Crystals of space group I-4m2 and their density, minimum optical phonon frequency and maximum zone-centre phonon frequency without LO shift

For 6 crystals of space group I-4m2, the density, minimum optical phonon frequency and maximum zone-centre phonon frequency without LO shift were obtained from AM05 calculations carried out with SIESTA 5.4.2, and the results are collected in the following table. The mean atomic mass is obtained from the formula, not from the computational results.

| crystal | density (g/cm³) | mean atomic mass (u) | min. optical phonon at Γ (cm⁻¹) | max. phonon at Γ, no LO shift (cm⁻¹) |
|---|---|---|---|---|
| GaIn4As4P | 5.3 | 86 | 44.87 | 309 |
| Zn5TeSe2S2 | 4.9 | 68 | 41.20 | 309 |
| Si2Ge3Pb | 5.4 | 80 | 43.44 | 371 |
| Si2Ge3Sn | 4.5 | 65 | 63.79 | 386 |
| Si5Ge | 2.8 | 36 | 108.09 | 504 |
| TiSiO4 | 3.8 | 23 | 242.50 | 803 |

Among the crystals in the table, Si2Ge3Pb has the highest density, at 5.4 g/cm³, while Si5Ge has the lowest, at 2.8 g/cm³. A higher density is usually accompanied by a higher mean atomic mass in this table. Not every pair follows the trend. Si2Ge3Pb, whose density is higher than that of GaIn4As4P (5.4 g/cm³ versus 5.3 g/cm³), has a mean atomic mass of 80 u, which is lower than the 86 u found for GaIn4As4P. Density may be written as mean atomic mass divided by volume per atom, where a mass in u and a volume in Å³ give g/cm³ after multiplication by 1.6605.